Calculated density of states near the Fermi level, mean nearest-neighbour distance, maximum atomic spin moment and surface energy of films with (010) faces that contain oxygen

Here you will find 8 films with (010) faces that contain oxygen with their density of states near the Fermi level, mean nearest-neighbour distance, maximum atomic spin moment and surface energy, each value calculated using PBE as implemented in VASP.

| crystal | crystal structure | film | DOS within 0.2 eV of the Fermi level (states/eV per atom) | mean nearest-neighbour distance (Å) | max. spin moment of an atom (μB) | surface energy (J/m²) |
|---|---|---|---|---|---|---|
| TiTaO4(010) | Cmmm | 10.2 Å | 0.4 | 1.968 | 0.6 | 0.4 |
| TiVO4(010) | Cmmm | 9.9 Å | 0.3 | 1.894 | 1.4 | 0.4 |
| TaVO4(010) | Cmmm | 13.5 Å | 0.5 | 1.969 | 1.8 | 0.5 |
| VWO4(010) | Cmmm | 6.9 Å | 0.5 | 1.937 | 1.7 | 0.7 |
| TiCrO4(010) | Cmmm | 9.7 Å | 0.3 | 1.888 | 2.5 | 0.5 |
| Na2CuO2(010) | Immm | 4.5 Å | 0.3 | 2.073 | 0.4 | 0.6 |
| HfVO4(010) | Cmmm | 6.7 Å | 0.3 | 1.918 | 1.1 | 0.4 |
| MgCu2O3(010) | Pmmn | 4.8 Å | 0.7 | 2.033 | 0.2 | 1.2 |

At 2.5 μB, TiCrO4(010) tops the table in maximum atomic spin moment, while MgCu2O3(010) sits at the bottom with 0.2 μB. There is a general tendency for a larger maximum atomic spin moment to go with a smaller mean nearest-neighbour distance. Do not expect it to hold for every pair. TaVO4(010) runs against this trend. Its maximum atomic spin moment is larger than that of HfVO4(010) (1.8 μB against 1.1 μB), yet its mean nearest-neighbour distance is larger (1.969 Å against 1.918 Å).